This page collects calculated product of resistivity and mean free path, Drude plasma energy and mean nearest-neighbour distance for 9 crystals that contain silicon. The calculations used r2SCAN as implemented in the unnamed code.

| crystal | resistivity × mean free path (×10⁻¹⁶ Ω m²) | Drude plasma energy (eV) | mean nearest-neighbour distance (Å) |
|---|---|---|---|
| HfPtRuSi2 (I-4m2) | 13.49 | 5.04 | 2.46 |
| Zr2AlSi2 (Immm) | 16.06 | 4.27 | 2.58 |
| ScSi2 (Cmcm) | 12.78 | 5.44 | 2.57 |
| TiNbSi2Ge2 (F222) | 20.89 | 4.22 | 2.58 |
| Nb2CoSi2 (Immm) | 13.34 | 3.66 | 2.40 |
| YAl2Si2 (P-3m1) | 17.65 | 4.73 | 2.59 |
| TiTaSi2 (R-3m) | 11.80 | 4.56 | 2.54 |
| SrSi2 (I4_1/amd) | 25.61 | 3.57 | 2.61 |
| WSiGe (F222) | 19.91 | 3.36 | 2.63 |

The product of resistivity and mean free path and the mean nearest-neighbour distance tend to rise together: where the product of resistivity and mean free path is larger, the mean nearest-neighbour distance is usually larger. Compare HfPtRuSi2 and ScSi2: the product of resistivity and mean free path of HfPtRuSi2 is larger (13.49 ×10⁻¹⁶ Ω m² against 12.78 ×10⁻¹⁶ Ω m²), while its mean nearest-neighbour distance of 2.46 Å is smaller than the 2.57 Å of ScSi2.